# Crystals of space group P6_3/mmc compared by volume per atom and density of states near the Fermi level

The values in the following table, the volume per atom and density of states near the Fermi level of 17 crystals of space group P6_3/mmc, were obtained from AM05 calculations in VASP. The mean atomic mass in the table is not a result of the calculations but follows directly from the formula.

| crystal | volume per atom (Å³) | DOS within 0.2 eV of the Fermi level (states/eV per atom) | mean atomic mass (u) |
|---|---|---|---|
| Sn | 35.270 | 0.0 | 118.71 |
| Ag | 16.694 | 0.3 | 107.87 |
| Pd | 14.504 | 2.2 | 106.42 |
| Nb2SnC | 15.621 | 0.4 | 79.13 |
| Ru2Si | 12.918 | 1.3 | 76.74 |
| TlCuO2 | 15.389 | 0.7 | 74.98 |
| Ti2Sn | 17.703 | 0.6 | 71.48 |
| Ti2In | 17.888 | 1.3 | 70.18 |
| Nb2AsC | 14.112 | 0.4 | 68.19 |
| SiGe2 | 17.028 | 0.4 | 57.78 |
| Nb2CS | 13.487 | 0.4 | 57.47 |
| Ti2Zn | 15.565 | 1.7 | 53.70 |
| Co2Si | 10.251 | 0.9 | 48.65 |
| Ni2Si | 10.560 | 0.6 | 48.49 |
| Ti2GeC | 12.995 | 0.4 | 45.09 |
| Ti2Al | 16.095 | 1.1 | 40.91 |
| TiN | 10.919 | 0.5 | 30.94 |

Among these crystals, Sn has the lowest density of states near the Fermi level, 0.0 states/eV per atom, and Pd the highest, 2.2 states/eV per atom. The density of states near the Fermi level does not follow the volume per atom in any clear way here.